We report calculated density of states near the Fermi level and distance to the site's neighbours for 18 point defects in crystals that contain gold. Calculations used PBEsol in the unnamed code.

| crystal | crystal structure | defect | DOS within 0.4 eV of the Fermi level (states/eV per atom) | mean distance to neighbours (Å) |
|---|---|---|---|---|
| SrGa2Au2 | Cmme | Ge-doped, cell of 30 atoms | 0.419 | 2.60 |
| RbIn2Au4 | I4/mcm | Cs-doped, cell of 28 atoms | 0.331 | 3.47 |
| TiAu2 | I4/mmm | Ag-doped, cell of 27 atoms | 0.689 | 2.81 |
| AuPt7 | Fm-3m | Pb-doped, cell of 32 atoms | 1.157 | 2.84 |
| CuAu | P4/mmm | Ag-doped, cell of 32 atoms | 0.278 | 2.73 |
| CuAuSn8 | C222 | 12.5% Sb | 0.435 | 2.95 |
| FeAu7 | I4/mmm | Cu-doped, cell of 32 atoms | 0.601 | 2.86 |
| K2AuBr4 | P4/mmm | Ca-doped, cell of 28 atoms | 0.259 | 3.07 |
| CoAuSi2 | Pmn2_1 | 12.5% Cu | 0.364 | 2.54 |
| In2Au | antifluorite | Ag-doped, cell of 24 atoms | 0.341 | 2.85 |
| BeAu | P2_13 | Ga-doped, cell of 32 atoms | 0.136 | 2.61 |
| NbAu2 | P6/mmm | 5.56% Pt | 0.329 | 2.83 |
| AuSn | NiAs type | Na-doped, cell of 32 atoms | 0.344 | 2.96 |
| AlAu4 | R-3m | Ge-doped, cell of 35 atoms | 0.303 | 2.84 |
| CaAu2Ge2 | I4/mmm | Sb-doped, cell of 25 atoms | 0.299 | 2.78 |
| Hf2Au | I4/mmm | Zr-doped, −0.75% biaxial strain in the (001) plane, cell of 27 atoms | 0.494 | 3.07 |
| Ni4CuAuSn2 | R-3m | 25% Co | 0.729 | 2.79 |
| In3Au2Sn | R-3m | 25% Cd | 0.359 | 2.95 |

The density of states near the Fermi level of Pb-doped AuPt7, 1.157 states/eV per atom, is the maximum of the set. The minimum, 0.136 states/eV per atom, belongs to Ga-doped BeAu. Density of states near the Fermi level and distance to the site's neighbours show no systematic correlation here.